### Overview of effective hole mass and effective electron mass in crystals that contain germanium

This page collects the effective hole mass and effective electron mass of 13 crystals that contain germanium, as calculated with PBE in GPAW 26.7.0. The mean atomic mass is not a calculated result. It follows directly from the chemical formula.

| crystal | structure | hole mass (mₑ) | electron mass (mₑ) | mean atomic mass (u) |
|---|---|---|---|---|
| Ge3Pb2C5 | C2 | 0.23 | 0.1 | 69 |
| ZnGeN2 | Pna2_1 | 0.45 | 0.2 | 42 |
| GeSnO4 | Pmn2_1 | 1.52 | 0.2 | 43 |
| Cs2GePbI6 | P4/mmm | 0.11 | 0.2 | 131 |
| Si6GeC5 | P31m | 0.53 | 0.3 | 25 |
| YInGe2O7 | C2 | 1.51 | 0.3 | 42 |
| ZnGeP2 | Pna2_1 | 0.22 | 0.4 | 50 |
| TlGeI3 | P2_1/m | 1.04 | 0.4 | 132 |
| Si2GeN4 | R3m | 0.86 | 0.4 | 26 |
| Zr2SiGeO8 | Cmmm | 1.81 | 0.4 | 34 |
| Hf3GeO8 | Cmmm | 2.10 | 0.6 | 61 |
| Ti3GeO8 | Pmmm | 2.18 | 0.6 | 29 |
| TiGeO4 | Pmn2_1 | 1.77 | 0.6 | 31 |

Of all the entries, Ti3GeO8 comes out with the largest effective hole mass (2.18 mₑ) and Cs2GePbI6 with the smallest effective hole mass (0.11 mₑ). Crystals with a larger effective hole mass mostly show a larger effective electron mass as well, with some exceptions. One exception is GeSnO4 against ZnGeP2: GeSnO4 has the larger effective hole mass (1.52 mₑ against 0.22 mₑ), yet its effective electron mass is smaller, at 0.2 mₑ compared with 0.4 mₑ.